The following entries cover 8 crystals that contain iron. Their degree of spin polarisation near the Fermi level and net spin moment per atom are calculated values, obtained with TPSS in VASP. The calculations start from structures relaxed beforehand with PBEsol. Mean atomic masses are derived from the formulae, not from the calculations.

```
crystal             degree of spin polarisation (%)  mean atomic mass (u)  net moment per atom (μB)
FePb2N2 (I4/mmm)                               4.18                  99.7                      0.64
Fe3Pt2 (I4/mmm)                               21.63                 111.5                      1.75
Fe2CoCu (Cmmm)                                42.88                  58.5                      1.64
FeRuBi2O6 (C2/m)                              52.96                  67.1                      0.50
Fe2CoPt (Cmmm)                                58.85                  91.4                      1.84
FePd (NiAs type)                              64.31                  81.1                      1.61
FeCo3Si4 (R3)                                 66.45                  43.1                      0.13
SrZrFe2O6 (P4/mmm)                            68.03                  38.7                      0.25
```

The mean atomic mass and the degree of spin polarisation near the Fermi level broadly move in opposite directions: where the former is higher, the latter is usually lower. One exception is Fe2CoPt: its mean atomic mass of 91.4 u is higher than the 58.5 u of Fe2CoCu, but its degree of spin polarisation near the Fermi level, 58.85 %, is higher than that of Fe2CoCu, 42.88 %.